Crystals that contain aluminium: calculated c-axis phonon-limited resistivity at 300 K and electron–phonon coupling constant

Calculated values of the c-axis phonon-limited resistivity at 300 K and electron–phonon coupling constant are presented for 10 crystals that contain aluminium. The calculations were carried out with the unnamed code at the r2SCAN level.

```
crystal           c-axis phonon-limited resistivity at 300 K (μΩ cm)  electron–phonon coupling λ
TiAl (P-3m1)                                                   106.4                        0.66
Al2Ni (P-3m1)                                                    6.3                        0.25
Al2NiRh (P4/mmm)                                                11.4                        0.27
AlNi (WC type)                                                   2.7                        0.16
TiAl2Cu (P4/mmm)                                                24.1                        0.34
Al5Ni (I4/mcm)                                                   9.6                        0.26
Ti2AlC (R3m)                                                    89.9                        0.16
Al5Pt (I4/mcm)                                                   9.8                        0.29
Al3NiRu2 (P-3m1)                                                 3.9                        0.09
Al5Rh (I4/mcm)                                                  48.5                        0.38
```

A larger electron–phonon coupling constant is, for the most part, accompanied by a higher c-axis phonon-limited resistivity at 300 K. Al5Pt and Ti2AlC run counter to this tendency. The electron–phonon coupling constant of Al5Pt (0.29) exceeds that of Ti2AlC (0.16), whereas the c-axis phonon-limited resistivity at 300 K of Al5Pt (9.8 μΩ cm) is lower than that of Ti2AlC (89.9 μΩ cm).